This table gives the band gaps for 12 crystals of four elements. The values come from calculations with LDA, done in ABINIT. These calculations start from structures relaxed with PBEsol. The mean atomic mass follows directly from the formula. No calculation is needed for it.

| crystal | band gap (eV) | mean atomic mass (u) |
|---|---|---|
| Mg2GeH2O5 (Imm2) | 3.59 | 20.33 |
| CrWMo2O12 (P1) | 1.20 | 38.73 |
| SrHfAl2O6 (P4/mmm) | 2.12 | 41.61 |
| Sr2TiSnO6 (I4/m) | 3.03 | 43.78 |
| Hf2TiSiO8 (I-4m2) | 3.74 | 46.74 |
| Y6ScInN8 (C2/m) | 0.43 | 50.33 |
| NbMo3C2N2 (Pmm2) | 0.00 | 54.10 |
| Ti2TaSiC2 (P3m1) | 0.00 | 54.80 |
| Ba3SrNb2O9 (P-3m1) | 3.02 | 55.29 |
| Ga3InAs2P2 (Pm) | 0.54 | 66.97 |
| GaInBSb3 (P3m1) | 0.00 | 93.44 |
| Ta3W3B2P2 (Amm2) | 0.00 | 117.79 |

The band gap and the mean atomic mass tend to move in opposite directions. Where the band gap is larger, the mean atomic mass is mostly lower. Hf2TiSiO8 does not fit the pattern when set beside CrWMo2O12. Its band gap is larger (3.74 eV against 1.20 eV). Its mean atomic mass is higher (46.74 u against 38.73 u). The mean band gap is 2.78 eV for the 6 crystals that contain oxygen. It is 0.16 eV for the remaining crystals.